Calculated density, minimum optical phonon frequency and mean nearest-neighbour distance of crystals of space group Pmm2

In the table I have put together the density, minimum optical phonon frequency and mean nearest-neighbour distance of 9 crystals of space group Pmm2. I calculated every value myself in UPET at the PET-MAD-S 1.6 level.

| crystal | density (g/cm³) | min. optical phonon at Γ (cm⁻¹) | mean nearest-neighbour distance (Å) |
|---|---|---|---|
| TiNbN2 | 6.835 | 255 | 2.18 |
| W3SeO12 | 6.306 | -131 | 1.76 |
| KYPt2Bi2 | 9.667 | -28 | 2.87 |
| Ga2In2AsN3 | 6.356 | 88 | 2.11 |
| Al4Sb2AsP | 3.735 | 65 | 2.50 |
| Zr2SiC | 5.459 | -48 | 2.47 |
| AlAg6Bi | 9.778 | 44 | 2.87 |
| InAg3 | 9.840 | 67 | 2.93 |
| KYPt2As2 | 8.424 | 43 | 2.67 |

Comparing the minimum optical phonon frequency with the density, I did not see a consistent pattern in these crystals. At the top of the range for minimum optical phonon frequency is TiNbN2 with 255 cm⁻¹, and at the bottom is W3SeO12 with -131 cm⁻¹.

In the table, a negative frequency stands for an imaginary one, which means the structure is not stable in this form.